### Calculated values of c-axis Drude plasma energy and product of resistivity and mean free path for crystals of two elements

In the table that follows, 8 crystals of two elements are listed together with their c-axis Drude plasma energy and product of resistivity and mean free path. These values were not measured but calculated, with PBEsol in FLEUR. The atomic positions and cells had been relaxed with r2SCAN before the present calculations were made.

```
crystal  structure  c-axis Drude plasma energy (eV)  resistivity × mean free path (×10⁻¹⁶ Ω m²)
CdPt        P4/mmm                              8.0                                        11.3
AgPd       WC type                              5.7                                         9.1
AgPt        P4/mmm                              4.9                                         8.5
CuAg       WC type                              8.5                                         7.9
PtRu       WC type                              6.5                                         5.2
IrRu       WC type                              7.9                                         5.0
RhRu       WC type                              7.0                                         4.9
PdPt        P4/mmm                              7.4                                         4.1
```

No clear relation between the product of resistivity and mean free path and the c-axis Drude plasma energy appeared in this table.